Listed are 7 films that contain germanium together with their minimum direct gap, electron affinity and ionisation energy. The numbers come from calculations with AM05, run in SIESTA. The geometries used here come from an earlier relaxation with r2SCAN, not with the method that produced the tabulated values.

| crystal | crystal structure | film | minimum direct gap (eV) | electron affinity (eV) | ionisation energy (eV) |
|---|---|---|---|---|---|
| Ti2Pt2SiGe(11-20) | R3m | 10.4 Å | 0.151 | 3.73 | 3.9 |
| Si2Ge3Sn(010) | Imm2 | 6.1 Å, H-capped | 1.206 | 3.05 | 4.1 |
| SiGe2(101) | I4_1/amd | 11.6 Å, H-capped | 1.137 | 3.17 | 4.2 |
| Ge2Sb2Te5(010) | Cm | 12.0 Å | 0.575 | 3.95 | 4.4 |
| TiGeO4(001) | P2_1/c | 9.8 Å | 1.854 | 4.63 | 6.5 |
| SiGeO4(001) | P2_1/c | 7.0 Å | 2.913 | 3.96 | 6.9 |
| GeSnO4(100) | I-4m2 | 3.9 Å | 2.330 | 5.09 | 7.4 |

Crystals with a larger electron affinity tend to have a higher ionisation energy as well, though the trend has exceptions. The trend does not hold for Ti2Pt2SiGe(11-20) compared with Si2Ge3Sn(010). Although Ti2Pt2SiGe(11-20) has the larger electron affinity, 3.73 eV against 3.05 eV, its ionisation energy of 3.9 eV is lower than the 4.1 eV of Si2Ge3Sn(010). Ge2Sb2Te5(010) and SiGeO4(001) have nearly the same electron affinity (3.95 eV and 3.96 eV), but their ionisation energies differ clearly: 4.4 eV against 6.9 eV. Averaged over the 3 crystals that contain oxygen, the ionisation energy is 6.9 eV, compared with 4.2 eV for the rest.